We calculated the densities of states near the Fermi level of 7 crystals of three elements with r2SCAN, using VASP, and collected the results in the table below. All structures had been relaxed with PBEsol before these calculations. The mean atomic mass is not a calculated result. It follows from the formula.

```
crystal,structure,mean atomic mass (u),DOS within 0.2 eV of the Fermi level (states/eV per atom)
SrLaGa8,C2/m,78.43,0.26
CaAl2Ge2,P-3m1,47.86,0.07
NbTeO,Pmn2_1,78.83,0.62
ZrTa2N3,P-3m1,82.52,0.35
NbVO4,I-4m2,34.64,0.28
Ni3Pt3P2,P-4m2,102.91,0.84
ZrMnSi2,Pmn2_1,50.58,0.56
```

Of all entries, Ni3Pt3P2 has the highest density of states near the Fermi level (0.84 states/eV per atom) and CaAl2Ge2 the lowest density of states near the Fermi level (0.07 states/eV per atom). The mean atomic mass mostly goes up with the density of states near the Fermi level. NbTeO and ZrTa2N3 are an exception. NbTeO has a higher density of states near the Fermi level than ZrTa2N3 (0.62 states/eV per atom and 0.35 states/eV per atom), but a lower mean atomic mass (78.83 u and 82.52 u).